# Data set of point defects in crystals that contain oxygen with maximum gap near the Fermi level, distance to the site's neighbours and change in volume per atom

The data set covers 17 point defects in crystals that contain oxygen. For each of them it gives the maximum gap near the Fermi level, distance to the site's neighbours and change in volume per atom, calculated with r2SCAN+SOC using the unnamed code.

| crystal | crystal structure | defect | max. gap near the Fermi level (eV) | mean distance to neighbours (Å) | change in volume (%) |
|---|---|---|---|---|---|
| MgBi2O6 | P4_2/mnm | Ti-doped, cell of 36 atoms | 0.500 | 1.983 | −1.81 |
| Al2O3 | R-3c | 16.7% Br | 3.007 | 2.692 | 32.83 |
| ZnSnO3 | R-3 | 12.5% Ta | 2.272 | 2.008 | 0.92 |
| ZnO | wurtzite | Te-doped, cell of 36 atoms | 1.018 | 2.341 | 3.45 |
| BaY2O4 | spinel | Cs-doped, cell of 56 atoms | 3.830 | 2.661 | 0.83 |
| GaCuO2 | Pna2_1 | 25% Al | 0.393 | 1.772 | −1.65 |
| BiVO4 | I4_1/a | P-doped, cell of 24 atoms | 1.751 | 2.536 | 3.43 |
| BaIn2O4 | P2_1/m | Pb-doped, cell of 28 atoms | 1.548 | 2.345 | 2.11 |
| AlGa3O6 | R3 | Zr-doped, cell of 40 atoms | 3.862 | 2.087 | 4.74 |
| Ta2O5 | Cmmm | 12.5% Bi | 1.660 | 2.064 | 1.81 |
| ZnGeO3 | R3c | Si-doped, cell of 40 atoms | 2.627 | 1.828 | −1.42 |
| LiTaO3 | R3c | Sb-doped, cell of 70 atoms | 2.523 | 2.243 | 3.01 |
| ScNbO4 | P2/c | 25% V | 2.779 | 1.916 | −2.22 |
| BaTiO3 | P4mm | 12.5% Sr | 2.236 | 2.803 | −1.05 |
| SnO2 | Pbcn | H-doped, cell of 24 atoms | 2.513 | 2.167 | 2.21 |
| Ba3SiO5 | I4/mcm | S-doped, cell of 36 atoms | 3.948 | 2.103 | 4.18 |
| LuVO4 | I4_1/a | 12.5% Se | 1.395 | 2.267 | 15.41 |

Knowing the change in volume per atom of a crystal here says little about its maximum gap near the Fermi level. The largest maximum gap near the Fermi level in the table belongs to S-doped Ba3SiO5, at 3.948 eV, and the smallest to GaCuO2 with 25% Al, at 0.393 eV.